A table of minimum direct gap, electron affinity and ionisation energy for films that contain iodine

We worked through 15 films that contain iodine in GPAW, computing the minimum direct gap, electron affinity and ionisation energy of each with HSE06@PBE, and the results went into the table below. All the crystal structures had been relaxed beforehand with PBEsol, and those were the structures the calculations used.

```
crystal           crystal structure                     film  minimum direct gap (eV)  electron affinity (eV)  ionisation energy (eV)
KI(001)                   rock salt                   10.5 Å                      4.9                     1.4                   6.358
Li2HIO(001)                    Pnma                    9.7 Å                      4.8                     1.7                   6.480
KIO3(010)                    P2_1/m                   12.7 Å                      4.7                     2.4                   7.039
Na3Li3I2Cl4(110)               P2/m                    3.5 Å                      4.6                     2.3                   6.884
Cs3I2Br(110)                 P4/mmm                    9.4 Å                      4.5                     1.2                   5.689
CsTlICl(110)                   P4mm                    6.8 Å                      4.0                     1.3                   5.324
Li3Ag2I5(001)                     –  15 Å, Ag at the surface                      3.5                     3.8                   5.676
Cd2PI(11-20)                   P3m1                    6.5 Å                      2.3                     3.5                   5.828
InI(010)                          –  12 Å, In at the surface                      2.0                     3.0                   4.793
CsRbSiI5Br(010)                Imm2                    4.0 Å                      1.9                     4.2                   6.089
Ca2IN(11-20)                   R-3m                    5.6 Å                      1.6                     2.3                   3.797
Mg2AsI(11-20)                  P3m1                    6.2 Å                      1.6                     3.8                   5.279
BaSrPI(11-20)                   R3m                    6.9 Å                      1.5                     2.1                   3.464
Cs2SnI4Br2(110)                Imm2                   19.8 Å                      1.2                     5.1                   6.265
PtI2(001)                    P2_1/c                    6.7 Å                      1.0                     5.2                   6.074
```

Looking down the minimum direct gap column, KI(001) came out on top with 4.9 eV, while PtI2(001) was at the other end with 1.0 eV. We saw minimum direct gap run against electron affinity in the main, so that a larger electron affinity usually went with a smaller minimum direct gap. Take Li3Ag2I5(001) and BaSrPI(11-20). Li3Ag2I5(001) had a larger electron affinity (3.8 eV vs. 2.1 eV) but a larger minimum direct gap (3.5 eV vs. 1.5 eV), which went against the trend. When we split the table, the 3 crystals that contain lithium averaged a minimum direct gap of 4.3 eV and the rest one of 2.6 eV.